Calculated maximum gap near the Fermi level, outward shift of the neighbours and maximum shift of a host atom for point defects in crystals that contain magnesium

The table lists maximum gap near the Fermi level, outward shift of the neighbours and maximum shift of a host atom for 17 point defects in crystals that contain magnesium, all calculated with PBE in VASP.

```json
[
  {"crystal": "MgPbTeSe", "crystal structure": "R3m", "defect": "Se vacancy, cell of 27 atoms", "max. gap near the Fermi level (eV)": 0.7, "mean outward shift of neighbours (Å)": 0.4, "max. shift of a host atom (Å)": 0.396},
  {"crystal": "Mg2ZnO3", "crystal structure": "P-3m1", "defect": "O vacancy (next to 6 Mg), cell of 23 atoms", "max. gap near the Fermi level (eV)": 1.0, "mean outward shift of neighbours (Å)": 0.0, "max. shift of a host atom (Å)": 0.017},
  {"crystal": "Mg2SiSnN4", "crystal structure": "I-4", "defect": "Si vacancy, cell of 31 atoms", "max. gap near the Fermi level (eV)": 0.6, "mean outward shift of neighbours (Å)": 0.4, "max. shift of a host atom (Å)": 0.378},
  {"crystal": "Mg2ZnS3", "crystal structure": "Immm", "defect": "Mg vacancy, cell of 29 atoms", "max. gap near the Fermi level (eV)": 1.7, "mean outward shift of neighbours (Å)": 0.1, "max. shift of a host atom (Å)": 0.253},
  {"crystal": "MgO", "crystal structure": "P6_3/mmc", "defect": "O vacancy, cell of 31 atoms", "max. gap near the Fermi level (eV)": 1.8, "mean outward shift of neighbours (Å)": 0.0, "max. shift of a host atom (Å)": 0.053},
  {"crystal": "Mg2Zn3CdO6", "crystal structure": "P3m1", "defect": "Cd-on-Mg antisite (site 1 of 2), cell of 36 atoms", "max. gap near the Fermi level (eV)": 0.6, "mean outward shift of neighbours (Å)": 0.2, "max. shift of a host atom (Å)": 0.252},
  {"crystal": "MgCdSn2O6", "crystal structure": "Cm", "defect": "Sn vacancy (site 2 of 2), cell of 29 atoms", "max. gap near the Fermi level (eV)": 1.0, "mean outward shift of neighbours (Å)": 0.3, "max. shift of a host atom (Å)": 0.440},
  {"crystal": "Mg4SiGeO8", "crystal structure": "Ima2", "defect": "O vacancy (site 5 of 6), cell of 27 atoms", "max. gap near the Fermi level (eV)": 2.1, "mean outward shift of neighbours (Å)": 0.0, "max. shift of a host atom (Å)": 0.035},
  {"crystal": "MgZn3O4", "crystal structure": "Amm2", "defect": "O vacancy (next to 2 Mg and 2 Zn), cell of 31 atoms", "max. gap near the Fermi level (eV)": 1.6, "mean outward shift of neighbours (Å)": -0.1, "max. shift of a host atom (Å)": 0.200},
  {"crystal": "La2MgGeO6", "crystal structure": "Pmm2", "defect": "O vacancy (site 1 of 5), cell of 29 atoms", "max. gap near the Fermi level (eV)": 3.0, "mean outward shift of neighbours (Å)": -0.5, "max. shift of a host atom (Å)": 0.685},
  {"crystal": "Mg3Cd3SeS5", "crystal structure": "P3m1", "defect": "Se-on-S antisite (site 2 of 5), cell of 36 atoms", "max. gap near the Fermi level (eV)": 1.6, "mean outward shift of neighbours (Å)": 0.1, "max. shift of a host atom (Å)": 0.119},
  {"crystal": "MgHf2ZnO6", "crystal structure": "R3", "defect": "Hf vacancy (site 2 of 2), cell of 39 atoms", "max. gap near the Fermi level (eV)": 4.2, "mean outward shift of neighbours (Å)": 0.0, "max. shift of a host atom (Å)": 2.963},
  {"crystal": "Mg2SiGeO6", "crystal structure": "Cm", "defect": "O vacancy (next to 2 Ge, 1 Mg and 1 Si), cell of 29 atoms", "max. gap near the Fermi level (eV)": 3.2, "mean outward shift of neighbours (Å)": -0.1, "max. shift of a host atom (Å)": 1.117},
  {"crystal": "Mg4ZnS5", "crystal structure": "C2/m", "defect": "S vacancy (next to 5 Mg and 1 Zn), cell of 29 atoms", "max. gap near the Fermi level (eV)": 1.8, "mean outward shift of neighbours (Å)": -0.1, "max. shift of a host atom (Å)": 1.240},
  {"crystal": "Sr2MgMoO6", "crystal structure": "I4/m", "defect": "Sr-on-Mg antisite, cell of 40 atoms", "max. gap near the Fermi level (eV)": 2.2, "mean outward shift of neighbours (Å)": 0.2, "max. shift of a host atom (Å)": 0.328},
  {"crystal": "MgZn5O6", "crystal structure": "Cm", "defect": "Zn vacancy (site 4 of 5), cell of 23 atoms", "max. gap near the Fermi level (eV)": 1.2, "mean outward shift of neighbours (Å)": 0.2, "max. shift of a host atom (Å)": 0.195},
  {"crystal": "MgZn2O3", "crystal structure": "P3m1", "defect": "Zn vacancy (site 2 of 2), +0.75% biaxial strain in the (0001) plane, cell of 23 atoms", "max. gap near the Fermi level (eV)": 1.4, "mean outward shift of neighbours (Å)": 0.2, "max. shift of a host atom (Å)": 0.224}
]
```

Split by whether they contain germanium: 3 crystals do, with a mean maximum gap near the Fermi level of 2.8 eV, and the rest average 1.5 eV. The outward shift of the neighbours broadly runs against the maximum gap near the Fermi level: a larger maximum gap near the Fermi level usually comes with a smaller outward shift of the neighbours. The Sr-on-Mg antisite in Sr2MgMoO6 goes against this: its maximum gap near the Fermi level is larger than that of the O vacancy in Mg2ZnO3 (2.2 eV against 1.0 eV), yet its outward shift of the neighbours of 0.2 Å is larger than the 0.0 Å of the O vacancy in Mg2ZnO3.